Using VASP with optB88-vdW, density of states near the Fermi level, volume per atom and density were computed for 7 crystals that contain silicon, and these values make up the table below.

| crystal | DOS within 0.2 eV of the Fermi level (states/eV per atom) | volume per atom (Å³) | density (g/cm³) |
|---|---|---|---|
| TaSi2 (P6_222) | 0.365 | 14.84 | 8.85 |
| RuSi (CsCl type) | 0.143 | 12.82 | 8.37 |
| YRu2Si2 (I4/mmm) | 0.501 | 16.74 | 6.89 |
| MoSi2 (I4/mmm) | 0.084 | 13.77 | 6.12 |
| NbSi2 (P6_222) | 0.390 | 15.00 | 5.50 |
| NiRu2Si6 (Immm) | 0.356 | 14.55 | 5.45 |
| NiSi2 (fluorite) | 0.304 | 13.60 | 4.67 |

The density of states near the Fermi level ranges from 0.084 states/eV per atom for MoSi2 up to 0.501 states/eV per atom for YRu2Si2. Next, set volume per atom against density of states near the Fermi level. On the whole, the crystals with a larger volume per atom are those with a higher density of states near the Fermi level. Compare MoSi2 with RuSi. With 13.77 Å³ against 12.82 Å³, MoSi2 has the larger volume per atom, and still its density of states near the Fermi level is lower: 0.084 states/eV per atom against 0.143 states/eV per atom.